Here we look at 7 films that contain strontium. Their ionisation energy, band gap and surface energy were calculated in the unnamed plane-wave code with HSE06, and the table below shows the results.

```
crystal         crystal structure    film  ionisation energy (eV)  band gap (eV)  surface energy (J/m²)
Sr2ZnAsP(110)              Cmc2_1  16.3 Å                     3.0           1.28                   0.90
SrZnO2(010)                  Pnma   5.0 Å                     4.8           2.50                   1.46
SrO2(100)                    Cmcm   5.2 Å                     5.0           3.90                   0.38
SrGeF6(110)                 Fm-3m  11.9 Å                     9.7           7.06                   0.54
Sr3Al2O6(101)              I4/mmm   3.7 Å                     5.8           3.98                   0.92
SrCu2SiS4(100)              I-42m   6.1 Å                     5.7           2.55                   0.34
SrN6(010)                    Fddd  11.5 Å                     6.4           4.79                   0.31
```

Crystals with a higher ionisation energy tend to have a larger band gap as well. You can see an exception in SrCu2SiS4(100) and SrO2(100): SrCu2SiS4(100) has the higher ionisation energy of the two, 5.7 eV compared with 5.0 eV, and still its band gap (2.55 eV) is smaller than that of SrO2(100) (3.90 eV).